Table of maximum atomic spin moment and density of states near the Fermi level for films that contain nickel

This table covers 11 films that contain nickel. It gives their maximum atomic spin moment and density of states near the Fermi level, calculated with PBEsol. The program was SIESTA. Structures: relaxed first with PBE, a separate method.

```
crystal        crystal structure                     film  max. spin moment of an atom (μB)  DOS within 0.2 eV of the Fermi level (states/eV per atom)
NiPd(11-20)                 R-3m                    9.4 Å                               0.9                                                       1.73
Ni3Pt(111)                     –   8 Å, Pt at the surface                               0.8                                                       1.72
NiPt(100)                   C2/m                   17.4 Å                               0.8                                                       1.62
Ni3Pd2(001)                 C2/m                    5.5 Å                               0.9                                                       1.57
CoNiCu(010)                 Imm2                    3.6 Å                               1.8                                                       1.34
Ni3Pt2Si(110)                  –  12 Å, Si at the surface                               0.5                                                       1.19
Fe3CoNi2(010)               C2/m                    5.4 Å                               3.0                                                       1.13
CoNi3B2(110)                Fmm2                    7.3 Å                               1.1                                                       0.94
FeNi(101)                 P4/mmm                    8.2 Å                               2.9                                                       0.90
MnInNi2(110)             Heusler                    6.4 Å                               4.0                                                       0.74
CrNiTe2(010)                Imm2                   17.1 Å                               4.0                                                       0.70
```

There is a negative tendency. Where the maximum atomic spin moment is larger, the density of states near the Fermi level is mostly lower. Not every pair fits. For NiPd(11-20) the maximum atomic spin moment is 0.9 μB and the density of states near the Fermi level is 1.73 states/eV per atom. For Ni3Pt2Si(110) they are 0.5 μB and 1.19 states/eV per atom. The density of states near the Fermi level of NiPd(11-20) is higher, although its maximum atomic spin moment is larger.